**Computed band gaps of crystals that contain sulfur**

The table below covers 8 crystals that contain sulfur. Its columns give the band gaps. None of these values was measured. They come from B3LYP calculations in VASP. We did not relax the structures with the same method. That step was done with HSE06. No calculation is behind the mean atomic mass. You can read it off the formula. A calculated crystal is not always a real one. Calculations of this kind do not show whether all of these can be made, and some exist only on paper.

| crystal | structure | band gap (eV) | mean atomic mass (u) |
|---|---|---|---|
| CuBS2 | I-42d | 3.305 | 34.6 |
| In2SeS4 | I4/m | 3.129 | 62.4 |
| CuBSeS | P-4 | 3.121 | 46.3 |
| CuBSeS | I2_12_12_1 | 3.118 | 46.3 |
| In2TeS4 | I4/m | 2.897 | 69.4 |
| In6Te2SeS12 | I4/m | 2.817 | 67.0 |
| In6TeSe2S12 | I4/m | 2.764 | 64.7 |
| CdAg2SiSe2S2 | C2 | 2.029 | 72.3 |

The band gap and the mean atomic mass mostly move in opposite directions here. Where the band gap is larger, the mean atomic mass is usually lower. In2TeS4 and In6TeSe2S12 break the pattern. In2TeS4 has the larger band gap, at 2.897 eV against 2.764 eV. Its mean atomic mass, 69.4 u, is higher than the 64.7 u of In6TeSe2S12. The mean band gap is 3.181 eV for the 3 crystals that contain boron. It is 2.727 eV for all the others. In2SeS4 and CuBSeS (I2_12_12_1) have nearly the same band gap, 3.129 eV and 3.118 eV. Their mean atomic mass differs clearly: 62.4 u against 46.3 u.